**Table of density, elastic constant C11, elastic constant C44 and elastic constant C12: crystals of four elements**

Below are density, elastic constant C11, elastic constant C44 and elastic constant C12 of 14 crystals of four elements, all computed with PET-OMat-S in UPET.

```
crystal      structure  density (g/cm³)  C11 (GPa)  C44 (GPa)  C12 (GPa)
Cs4Ni3HgF12       R-3m             5.28         64         13         30
Al2In3AsP4         R3m             4.03        115         30         41
AlSbPN            P3m1             4.11        124         16         89
MgCd3Co2O6        P31m             5.47        133         23         84
GdYPt2Sb2          R3m             9.96        160         46         66
PrAlSO2         P4/mmm             5.46        230         60        171
LiFe3Co3Ge4        R3m             7.69        252         53         99
Ba2NbInO6       P4/mmm             6.39        257         70         84
CeFeRuP2         I-4m2             7.72        287         94        111
La2CrAlO6          R-3             6.44        308         98        118
Fe2Co3Ni2Pt        R3m            10.69        346         65        125
TaIrRuGe          P4mm            15.04        388         58        144
TiVIrMo          F-43m            10.98        413         86        129
CrW3Mo2N6           R3            12.37        547        269        209
```

The elastic constant C44 is highest for CrW3Mo2N6, at 269 GPa, and lowest for Cs4Ni3HgF12, at 13 GPa. The elastic constant C11 is mostly higher where the elastic constant C44 is higher. Ba2NbInO6 and TaIrRuGe break the pattern. The elastic constant C44 of Ba2NbInO6 is higher (70 GPa against 58 GPa), but its elastic constant C11 is lower (257 GPa against 388 GPa).